## Fermi velocity and density of states near the Fermi level of crystals of space group P4/mmm: calculated values

Calculations with PBE in FLEUR provided the Fermi velocity and density of states near the Fermi level of the 12 crystals of space group P4/mmm collected in the following table. The atomic positions and cell shapes were taken from earlier relaxations carried out with PBEsol. The mean atomic mass follows from the formula of each compound and is included for reference, not as a calculated result.

```
crystal,mean atomic mass (u),mean Fermi velocity (×10⁵ m/s),DOS within 0.2 eV of the Fermi level (states/eV per atom)
Ti3W,81.86,3.028,1.753
Co2AgW,102.39,2.111,1.307
Co2AgIr,104.49,3.412,1.102
TaVRu2,108.51,3.546,0.955
TiZn2Ni,59.33,3.341,0.861
TaCo2Rh,100.43,3.197,0.803
TaAlCo2,81.45,3.611,0.727
TaNbN2,75.47,8.718,0.395
NbAlRu2,80.51,4.587,0.301
ZnNiCu2,62.79,6.363,0.278
InAgPt2,153.21,5.992,0.251
NbCo2Cu,68.58,4.050,0.201
```

The values of the Fermi velocity span the interval between 2.111 ×10⁵ m/s, found for Co2AgW, and 8.718 ×10⁵ m/s, found for TaNbN2. The table shows a tendency for the Fermi velocity to decrease as the density of states near the Fermi level increases, such that crystals with a higher density of states near the Fermi level mostly have a lower Fermi velocity. A counterexample is provided by TaNbN2 and NbCo2Cu. With a density of states near the Fermi level of 0.395 states/eV per atom, TaNbN2 exceeds the 0.201 states/eV per atom of NbCo2Cu in this respect, yet its Fermi velocity is higher: 8.718 ×10⁵ m/s, as opposed to 4.050 ×10⁵ m/s for NbCo2Cu.